Calculations with GLLB-SC in GPAW 26.7.0 gave the band gaps of the 9 crystals with the wurtzite structure listed here. The crystal structures had been relaxed beforehand with r2SCAN. Mean atomic masses were taken from the composition given by each formula and were not part of the calculated results.

```
crystal  mean atomic mass (u)  band gap (eV)
BN                      12.41            7.7
AlN                     20.49            6.5
AlP                     28.98            3.3
GaN                     41.87            3.2
AlAs                    50.95            2.9
CdS                     72.23            2.4
ZnO                     40.69            2.3
AlSb                    74.37            1.9
CdTe                   120.00            1.4
```

The largest band gap was calculated for BN, at 7.7 eV, and the smallest band gap for CdTe, at 1.4 eV. A larger band gap mostly went together with a lower mean atomic mass. An exception was AlAs: its band gap of 2.9 eV was larger than the 2.3 eV of ZnO, yet its mean atomic mass, 50.95 u, was higher than that of ZnO, 40.69 u. Down the group, the band gap fell at every step: AlN 6.5 eV, AlP 3.3 eV, AlAs 2.9 eV, AlSb 1.9 eV.